We calculated the electron affinity, band gap and ionisation energy of 8 films with (10-10) faces with WC, using GPAW. The values are collected below. Before these calculations, all structures had been relaxed with PBEsol.

```
crystal        crystal structure    film  electron affinity (eV)  band gap (eV)  ionisation energy (eV)
SiO2(10-10)               P3_221  11.4 Å                     4.8          2.635                    7.41
InAs(10-10)             wurtzite  14.9 Å                     4.5          0.395                    4.85
BP(10-10)               wurtzite  11.0 Å                     4.3          0.557                    4.83
CdTe(10-10)             wurtzite  11.9 Å                     4.0          1.281                    5.30
AlAs(10-10)             wurtzite  10.4 Å                     3.9          1.490                    5.37
ZnSe(10-10)             wurtzite   6.9 Å                     3.8          1.895                    5.72
InSb(10-10)             wurtzite   8.0 Å                     3.8          0.724                    4.51
ScAuO2(10-10)           P6_3/mmc  13.9 Å                     3.3          1.876                    5.21
```

Across the table the band gap ranges from 0.395 eV for InAs(10-10) to 2.635 eV for SiO2(10-10). The band gap mostly follows the ionisation energy. A crystal whose ionisation energy is higher usually also has a larger band gap. The tendency does not hold for InAs(10-10) and InSb(10-10). With an ionisation energy of 4.85 eV against 4.51 eV, InAs(10-10) still has a band gap of 0.395 eV, which is smaller than the 0.724 eV of InSb(10-10).